For 6 crystals of space group F-43m that contain iridium, the density, formation energy and lattice parameter a were determined by calculation. The method was LDA and the code was VASP 6.6.1.

```
crystal,density (g/cm³),formation energy (eV/atom),a (Å)
ZrInIr4,16.4,-0.324,7.33
ZrGaIr4,16.1,-0.253,7.27
TiIrWMo,14.7,-0.332,6.18
ZrAlIr4,15.4,-0.375,7.26
LiCoIrSi,11.0,-0.627,5.57
ZrHgIr4,17.9,-0.215,7.32
```

A larger lattice parameter a is, for the most part, accompanied by a higher density. One exception is ZrInIr4 relative to ZrHgIr4. The lattice parameter a is 7.33 Å for ZrInIr4 and 7.32 Å for ZrHgIr4, but the density of ZrInIr4, 16.4 g/cm³, is lower than the 17.9 g/cm³ of ZrHgIr4. Values of the lattice parameter a range from 5.57 Å for LiCoIrSi to 7.33 Å for ZrInIr4.